For 9 films with (11-20) faces, we calculated the net spin moment per atom and density of states near the Fermi level with PBE in GPAW, and the results are gathered in the table below. The crystal structures were not relaxed with the same method. That step had already been done with PBEsol.

| crystal | crystal structure | film | net moment per atom (μB) | DOS within 0.2 eV of the Fermi level (states/eV per atom) |
|---|---|---|---|---|
| VC(11-20) | WC type | 9.8 Å | 0.1 | 0.695 |
| CoCu2(11-20) | CdI2 type | 5.0 Å | 0.6 | 0.772 |
| CoCuPt(11-20) | P3m1 | 6.6 Å | 0.7 | 1.038 |
| CoCu(11-20) | WC type | 12.3 Å | 0.8 | 1.044 |
| Fe2TeSe(11-20) | P-6m2 | 5.8 Å | 0.9 | 0.958 |
| CoPd(11-20) | – | 8 Å, Pd at the surface | 1.1 | 1.137 |
| CoRh(11-20) | R-3m | 3.9 Å | 1.3 | 1.704 |
| FeNi(11-20) | WC type | 7.4 Å | 1.7 | 1.041 |
| FeCo(11-20) | R-3m | 5.0 Å | 2.2 | 1.127 |

FeCo(11-20) has the largest net spin moment per atom of the table, 2.2 μB. At the other end is VC(11-20), with 0.1 μB. Crystals with a higher density of states near the Fermi level mostly have a larger net spin moment per atom as well, although this is a tendency rather than a strict rule. Compare CoPd(11-20) with FeNi(11-20). Although the density of states near the Fermi level of CoPd(11-20) (1.137 states/eV per atom) is higher than that of FeNi(11-20) (1.041 states/eV per atom), the net spin moment per atom of CoPd(11-20) (1.1 μB) is smaller than that of FeNi(11-20) (1.7 μB). The density of states near the Fermi level of CoCu(11-20) (1.044 states/eV per atom) is close to that of FeNi(11-20) (1.041 states/eV per atom). Their net spin moment per atom, however, is quite different, 0.8 μB for CoCu(11-20) and 1.7 μB for FeNi(11-20).